Calculated density, mean nearest-neighbour distance and formation energy of crystals that contain platinum

The following table reports calculated density, mean nearest-neighbour distance and formation energy for 10 crystals that contain platinum, obtained with MACE-MPA-0 in MACE 0.3.16. The column for the mean atomic mass contains values derived from the chemical formulae, not from the calculations.

\begin{tabular}{lrrrr}
\hline
crystal & mean atomic mass (u) & density (g/cm³) & mean nearest-neighbour distance (Å) & formation energy (eV/atom) \\
\hline
PtIr (Pmmn) & 193.7 & 21.55 & 2.7072 & 0.05 \\
YPt5 (P6/mmm) & 177.4 & 15.99 & 2.7567 & -0.68 \\
MnFe2CoPt8 (Pmm2) & 148.9 & 16.79 & 2.7093 & -0.24 \\
Pt4SiGe (P-6m2) & 146.8 & 15.94 & 2.5730 & -0.35 \\
HfPtGe2 (Pmn2\_1) & 129.7 & 11.81 & 2.6297 & -0.49 \\
SrIn2Pt (Cmcm) & 128.1 & 8.47 & 2.9068 & -0.68 \\
PdPtSi2 (Cc) & 89.4 & 9.93 & 2.4433 & -0.63 \\
Mg2Pt (P6\_222) & 81.2 & 7.05 & 2.7445 & -0.68 \\
CoNi2Pt2Si4 (P3m1) & 75.4 & 8.74 & 2.2985 & -0.35 \\
Sr2PtTeO6 (I4/m) & 59.4 & 7.02 & 2.1969 & -1.80 \\
\hline
\end{tabular}

In general, the formation energy increases with the density, so that a higher density mostly goes along with a higher formation energy. This trend is not without exceptions. YPt5 has a higher density than CoNi2Pt2Si4 (15.99 g/cm³ against 8.74 g/cm³), yet its formation energy is lower (-0.68 eV/atom against -0.35 eV/atom). The density of Mg2Pt (7.05 g/cm³) is close to that of Sr2PtTeO6 (7.02 g/cm³), while the formation energy of Mg2Pt (-0.68 eV/atom) departs clearly from that of Sr2PtTeO6 (-1.80 eV/atom).